Here you will find 11 point defects in crystals that contain gallium, each with its maximum shift of a host atom, maximum atomic spin moment and maximum gap near the Fermi level. None of these values are measured. They come from PBE calculations run in VASP.

```
crystal,crystal structure,defect,max. shift of a host atom (Å),max. spin moment of an atom (μB),max. gap near the Fermi level (eV)
MgGa4CdO8,F-43m,"Ga vacancy, cell of 27 atoms",0.28,0.428,1.7
AlGa2N3,P3m1,"Al vacancy (site 1 of 2), cell of 35 atoms",0.29,0.466,1.5
Ga3PO7,R3m,"Ga vacancy, cell of 32 atoms",0.23,0.557,2.8
AlGa3O6,Cm,"Ga vacancy (site 1 of 3), cell of 29 atoms",0.34,0.418,2.5
Al5GaAs4P2,Cm,"As interstitial, cell of 37 atoms",1.09,0.170,0.6
AlGaIn2O6,P-6m2,"In vacancy, cell of 29 atoms",0.26,0.299,1.7
GaAlN2,P3m1,"Al interstitial, cell of 37 atoms",1.17,0.212,1.3
Y2GaInN4,P-42m,"In vacancy, cell of 31 atoms",0.35,0.374,0.4
Al3Ga2InN6,Cm,"Al vacancy (site 3 of 3), cell of 35 atoms",0.31,0.450,1.4
Al3GaO6,R3,"Al vacancy (site 1 of 3), cell of 39 atoms",0.20,0.353,4.3
Al2GaInO6,R3,"Al vacancy (site 1 of 2), cell of 39 atoms",0.28,0.383,2.5
```

The maximum shift of a host atom and the maximum gap near the Fermi level mostly move in opposite directions: a larger maximum shift of a host atom usually comes with a smaller maximum gap near the Fermi level. The Ga vacancy in AlGa3O6 and the Ga vacancy in MgGa4CdO8 go against this tendency. The Ga vacancy in AlGa3O6 has the larger maximum shift of a host atom of the two (0.34 Å against 0.28 Å), yet its maximum gap near the Fermi level (2.5 eV) is larger than that of the Ga vacancy in MgGa4CdO8 (1.7 eV).

Of the crystals listed, the Al interstitial in GaAlN2 has the largest maximum shift of a host atom (1.17 Å) and the Al vacancy in Al3GaO6 the smallest (0.20 Å). If you separate the 6 crystals that contain oxygen from the others, their mean maximum shift of a host atom is 0.27 Å, against 0.64 Å for the remainder.